I used the unnamed code with PBEsol to calculate the longitudinal speed of sound, Debye temperature, bulk modulus and maximum zone-centre phonon frequency without LO shift for 18 crystals that contain tellurium. The table gives the values I obtained.

| crystal | longitudinal speed of sound (km/s) | elastic Debye temperature (K) | bulk modulus (GPa) | max. phonon at Γ, no LO shift (cm⁻¹) |
|---|---|---|---|---|
| Hg3PbTe4 (P-43m) | 2.404 | 75.74 | 36.8 | 120 |
| Hg3Te2S (P3m1) | 2.837 | 139.25 | 45.3 | 238 |
| Hg5Te2Se3 (R3m) | 2.853 | 139.78 | 46.8 | 169 |
| Hg3TeSeS (P3m1) | 2.925 | 145.06 | 48.8 | 258 |
| RbGaTe2 (P6_3/mmc) | 2.926 | 149.54 | 31.9 | 180 |
| MgCd5Te4Se2 (P3m1) | 3.341 | 165.26 | 42.9 | 269 |
| BeCd5Te4Se2 (P3m1) | 3.416 | 177.34 | 46.0 | 452 |
| GaIn3Te4 (Cmmm) | 3.290 | 182.12 | 49.0 | 129 |
| AlAgTe2 (P3m1) | 3.587 | 185.17 | 57.6 | 288 |
| LiAl2AgTe4 (I-4) | 3.499 | 190.83 | 38.5 | 329 |
| ZnAg2GeTe2Se2 (P1) | 3.560 | 191.23 | 52.2 | 244 |
| Zn5Cd2Te6S (R3m) | 3.642 | 204.62 | 48.6 | 304 |
| Mg4TeSe2S (P3m1) | 4.462 | 232.35 | 45.5 | 366 |
| BaMo3Te3 (P6_3/m) | 3.611 | 232.62 | 56.6 | 259 |
| Zn6Te3Se2S (P3m1) | 4.099 | 248.51 | 57.2 | 309 |
| Zn4TeSe3 (P3m1) | 4.173 | 255.18 | 60.0 | 234 |
| Al4CdAs4Te (R3m) | 4.932 | 305.03 | 64.4 | 363 |
| Ge3TeSe2 (C2/c) | 4.457 | 313.38 | 61.5 | 177 |

I found the highest bulk modulus for Al4CdAs4Te, at 64.4 GPa, while the lowest belongs to RbGaTe2, at 31.9 GPa. Crystals with a higher Debye temperature mostly have a higher bulk modulus as well, though this is a tendency and not a strict rule. I noticed at least one case that does not fit. With 190.83 K, the Debye temperature of LiAl2AgTe4 is higher than the 145.06 K of Hg3TeSeS, but the bulk modulus of LiAl2AgTe4 is lower, at 38.5 GPa against 48.8 GPa. I found that LiAl2AgTe4 and ZnAg2GeTe2Se2 are very close in Debye temperature, with 190.83 K and 191.23 K, while the bulk modulus is 38.5 GPa for the first and 52.2 GPa for the second.